For 7 crystals of space group R-3, the band gaps given in the table were obtained from PBEsol calculations performed with Quantum ESPRESSO. The mean atomic mass requires no calculation, as it is fixed by the chemical formula.

\begin{tabular}{lrr}
\hline
crystal & mean atomic mass (u) & band gap (eV) \\
\hline
InAg6AuS4 & 91 & 0.5 \\
Rh3Te8 & 121 & 0.0 \\
CdGeO3 & 47 & 1.6 \\
PdPt3As8 & 108 & 0.0 \\
CaTi4P6O24 & 23 & 2.9 \\
AgPS2 & 51 & 1.4 \\
Mn3RuTe8 & 107 & 0.0 \\
\hline
\end{tabular}

A lower mean atomic mass is mostly found in crystals whose band gap is larger. With PBEsol, calculated band gaps usually come out smaller than the measured values.